### Computed effective electron mass, minimum direct gap and effective hole mass for crystals of three elements

Below are effective electron mass, minimum direct gap and effective hole mass of 7 crystals of three elements. The values come from PBE+D3 calculations run in CP2K 2026.2.

```
crystal          electron mass (mₑ)  minimum direct gap (eV)  hole mass (mₑ)
Al6Sb5As (Cm)                 0.125                    0.855           0.187
Zn5HgS6 (P3m1)                0.152                    0.929           0.519
GaAlP2 (P-4m2)                0.453                    1.741           0.271
MgAl2N2 (R-3m)                0.295                    1.678           0.676
BaLiBi (P-62m)                0.172                    0.469           0.137
SiGeO4 (Cmmm)                 0.313                    2.531           1.363
LiAlBr4 (P-4m2)               0.189                    0.545           0.502
```

Minimum direct gap and effective hole mass tend to rise together: where minimum direct gap is larger, effective hole mass is usually larger. The tendency does not hold for GaAlP2 and Zn5HgS6. Despite a larger minimum direct gap (1.741 eV against 0.929 eV), GaAlP2 has a smaller effective hole mass, 0.271 mₑ against 0.519 mₑ.